## Comparison of films that contain arsenic by electron affinity, band gap and ionisation energy

The table below lists the electron affinity, band gap and ionisation energy of 9 films that contain arsenic. All values were calculated with LDA in PySCF. The crystal structures were relaxed beforehand with PBE, a different method from the one used for the values here.

```
crystal         crystal structure                     film  electron affinity (eV)  band gap (eV)  ionisation energy (eV)
BAs(110)              zinc blende                   20.4 Å                   4.872            0.4                     5.2
InAs(110)             zinc blende                    6.6 Å                   4.545            0.5                     5.0
Ga5As3P2(110)                   –   10 Å, P at the surface                   4.448            0.8                     5.3
Ga5Sb2As3(110)                  –  10 Å, Sb at the surface                   4.352            0.3                     4.6
AlInSbAs(110)              P222_1                   13.1 Å                   4.297            0.8                     5.1
GaAs(110)                       –  10 Å, As at the surface                   4.230            0.8                     5.0
AlInAs2(11-20)                R3m                    8.4 Å                   4.219            1.2                     5.4
Al5AsP4(11-20)                R3m                    3.9 Å                   4.125            2.2                     6.3
AlIn2As2P(010)                 Cm                    4.2 Å                   3.763            1.8                     5.5
```

By and large, the band gap and the ionisation energy rise together here: where the band gap is larger, the ionisation energy is usually higher too. There are exceptions, GaAs(110) among them. Its band gap (0.8 eV) is larger than that of BAs(110) (0.4 eV), while its ionisation energy (5.0 eV) is lower than that of BAs(110) (5.2 eV). At 2.2 eV, Al5AsP4(11-20) tops the table in band gap, while Ga5Sb2As3(110) sits at the bottom with 0.3 eV.